# Band gaps of crystals that contain magnesium

We calculate the band gaps of 12 crystals that contain magnesium. We use WC and run the calculations in GPAW 26.7.0. The table below shows the results. The crystal structures come from an earlier relaxation with PBEsol. The formula fixes the mean atomic mass. The calculations do not produce it.

| crystal | structure | mean atomic mass (u) | band gap (eV) |
|---|---|---|---|
| MgCuSe2 | P-6m2 | 61.4 | 0.000 |
| Li4Mg2SiSn | Cmm2 | 27.9 | 0.000 |
| Mg2TiGeO6 | R3 | 26.5 | 3.271 |
| MgCdHgSe3 | P3m1 | 95.7 | 0.236 |
| MgFeF4 | Cmmm | 26.0 | 0.000 |
| Mg6BiAs3 | R-3m | 58.0 | 0.000 |
| MgV2O6 | C2/m | 24.7 | 2.509 |
| Mg3ZnF8 | Cmmm | 24.2 | 5.486 |
| Mg2ZnCd3O6 | Cm | 45.6 | 0.613 |
| MgZn2O3 | P3m1 | 33.8 | 1.194 |
| MgTiBi2O6 | R-3 | 58.6 | 2.469 |
| Mg4VN4 | P-43m | 22.7 | 0.000 |

Compare MgV2O6 with MgTiBi2O6. The band gap is almost equal (2.509 eV and 2.469 eV). The mean atomic mass is not (24.7 u and 58.6 u). We find no clear link between the band gap and the mean atomic mass in these crystals.